PBE+U calculations in VASP gave the net spin moment per atom, band gap on the k-point mesh and formation energy listed here for 10 crystals of four elements. A gap below 0.1 eV counts as zero. The mean atomic mass was not calculated but followed from the formula.

```
crystal     structure  net moment per atom (μB)  gap on the k-point mesh (eV)  mean atomic mass (u)  formation energy (eV/atom)
K3ZnNi2F9    P6_3/mmc                     0.267                           4.7                 31.40                      −2.712
Ca2NiB6O12        R-3                     0.095                           4.7                 18.84                      −2.833
NaVNiF6        P4_2nm                     0.000                           2.6                 27.40                      −2.900
Ca3MnZnO6        R-3c                     0.000                           2.4                 30.60                      −2.691
MnAlGaO4         Imma                     0.000                           0.9                 30.81                      −2.532
TiVCuO4          C2/m                     0.000                           0.4                 32.34                      −2.486
YNiSn2O7         Cmme                     0.091                           0.4                 45.18                      −2.192
Na5MnSbO6       P-31c                     0.385                           0.2                 29.82                      −1.690
KFeAgO2          Cccm                     0.000                           0.2                 46.96                      −1.112
Sr4Mn2TlO9       Fmm2                     0.437                           0.0                 50.55                      −2.480
```

In this set, net spin moment per atom and band gap on the k-point mesh appeared unrelated.